### Calculated Poisson's ratio, Debye temperature and minimum optical phonon frequency of crystals of space group Pmmm that contain tungsten

The table below lists the Poisson's ratio, Debye temperature and minimum optical phonon frequency of 8 crystals of space group Pmmm that contain tungsten. All values were calculated with PBEsol in the unnamed plane-wave code.

| crystal | Poisson's ratio | elastic Debye temperature (K) | min. optical phonon at Γ (cm⁻¹) |
|---|---|---|---|
| Nb3AgPtW3 | 0.38 | 272 | 35.74 |
| Ta3AgPtW3 | 0.36 | 273 | 52.24 |
| AlIrWMo | 0.32 | 376 | 66.86 |
| AgPtW3Mo3 | 0.31 | 373 | 111.26 |
| CoNiW2 | 0.30 | 414 | 85.32 |
| IrRuWMo | 0.29 | 436 | 111.59 |
| RhIrWMo | 0.26 | 456 | 120.46 |
| PtIrWMo | 0.26 | 433 | 94.32 |

There is a general tendency for a higher minimum optical phonon frequency to go with a higher Debye temperature. Do not expect it to hold for every pair. The trend does not hold for AgPtW3Mo3 compared with CoNiW2. Although AgPtW3Mo3 has the higher minimum optical phonon frequency, 111.26 cm⁻¹ against 85.32 cm⁻¹, its Debye temperature of 373 K is lower than the 414 K of CoNiW2. Of all entries, RhIrWMo has the highest minimum optical phonon frequency (120.46 cm⁻¹) and Nb3AgPtW3 has the lowest minimum optical phonon frequency (35.74 cm⁻¹).